Below are 11 films that contain silicon. Their minimum direct gap, surface energy, ionisation energy and electron affinity come from calculations with PBEsol in the unnamed plane-wave code.

\begin{tabular}{lrrrrrr}
\hline
crystal & crystal structure & film & minimum direct gap (eV) & surface energy (J/m²) & ionisation energy (eV) & electron affinity (eV) \\
\hline
SnSiO4(110) & C222\_1 & 15.4 Å & 2.80 & 0.5 & 8.3 & 5.72 \\
SiO2(10-10) & P3\_121 & 10.0 Å & 3.86 & 2.0 & 8.0 & 4.11 \\
SiGeN2O(100) & P2\_1 & 9.6 Å & 3.03 & 1.7 & 6.8 & 3.90 \\
Al2Ga2SiO8(001) & C2/m & 7.5 Å & 1.58 & 1.5 & 6.6 & 5.06 \\
Lu2Si2O7(110) & C2/m & 15.8 Å & 4.10 & 1.1 & 6.6 & 2.52 \\
Ag2SiSe3(010) & Cmc2\_1 & 10.8 Å & 1.00 & 0.2 & 5.3 & 4.33 \\
SiC2(11-20) & P3m1 & 5.9 Å & 0.51 & 1.6 & 5.1 & 4.75 \\
Si6GeC(11-20) & R3m & 3.7 Å & 0.78 & 1.0 & 5.0 & 4.51 \\
Sr2HfSiO6(110) & Fm-3m & 5.5 Å & 1.61 & 2.3 & 4.8 & 3.21 \\
SiGe2Pb(11-20) & P3m1 & 8.3 Å & 0.56 & 0.7 & 4.7 & 4.43 \\
TaSi3C4(11-20) & P3m1 & 6.3 Å & 0.49 & 2.3 & 4.6 & 4.12 \\
\hline
\end{tabular}

The minimum direct gap and the ionisation energy tend to rise together. A crystal with a larger minimum direct gap usually has a higher ionisation energy too. An exception is Lu2Si2O7(110). Its minimum direct gap is larger than that of SnSiO4(110), at 4.10 eV against 2.80 eV. Its ionisation energy is lower, though, at 6.6 eV against 8.3 eV. The minimum direct gap of Al2Ga2SiO8(001) (1.58 eV) is close to that of Sr2HfSiO6(110) (1.61 eV). The ionisation energy is not close, though. It is 6.6 eV for Al2Ga2SiO8(001) and 4.8 eV for Sr2HfSiO6(110). The 6 crystals that contain oxygen have a mean minimum direct gap of 2.83 eV. For the rest, the mean is 0.67 eV. The largest minimum direct gap belongs to Lu2Si2O7(110), with 4.10 eV. The smallest minimum direct gap belongs to TaSi3C4(11-20), with 0.49 eV.